Below you'll find density, mean nearest-neighbour distance and formation energy for 12 crystals of three elements. These are calculated values (PBE+D3(BJ), run in VASP). Mean atomic mass is just worked out from the formula, so it isn't a computed result like the other columns.

| crystal | structure | mean atomic mass (u) | density (g/cm³) | mean nearest-neighbour distance (Å) | formation energy (eV/atom) |
|---|---|---|---|---|---|
| TaReSe4 | P-6m2 | 113.8 | 9.31 | 2.5532 | -0.4709 |
| ZrGeTe4 | Cmc2_1 | 112.4 | 6.59 | 2.7457 | -0.5182 |
| ZrTiTe4 | Cmc2_1 | 108.2 | 6.79 | 2.7464 | -0.6226 |
| Cd3HgSe4 | Pm | 106.7 | 6.13 | 2.6526 | -0.4411 |
| ReSnSe4 | P-3m1 | 103.5 | 7.73 | 2.6378 | -0.0573 |
| In3Sb2P | I-4m2 | 103.2 | 5.40 | 2.7147 | -0.0307 |
| Ru2Br5Cl | Amm2 | 79.6 | 5.21 | 2.4492 | -0.5297 |
| MoSeS | P3m1 | 69.0 | 6.21 | 2.4539 | -0.8340 |
| HfSnCl8 | P2 | 58.1 | 3.52 | 2.3893 | -1.4842 |
| NbMoS4 | C2/m | 52.8 | 4.90 | 2.4157 | -1.0764 |
| Mg3AsP | Cmme | 35.8 | 2.71 | 2.5849 | -0.4554 |
| SiCO4 | Cmmm | 17.3 | 3.72 | 1.6254 | -0.9563 |

The largest mean nearest-neighbour distance here belongs to ZrTiTe4, at 2.7464 Å. The smallest mean nearest-neighbour distance belongs to SiCO4, at 1.6254 Å. Going up in mean atomic mass, the mean nearest-neighbour distance mostly goes up as well: a higher mean atomic mass tends to come with a larger mean nearest-neighbour distance. TaReSe4 doesn't fit that tendency. Its mean atomic mass is higher than that of In3Sb2P (113.8 u against 103.2 u), yet its mean nearest-neighbour distance is smaller (2.5532 Å against 2.7147 Å).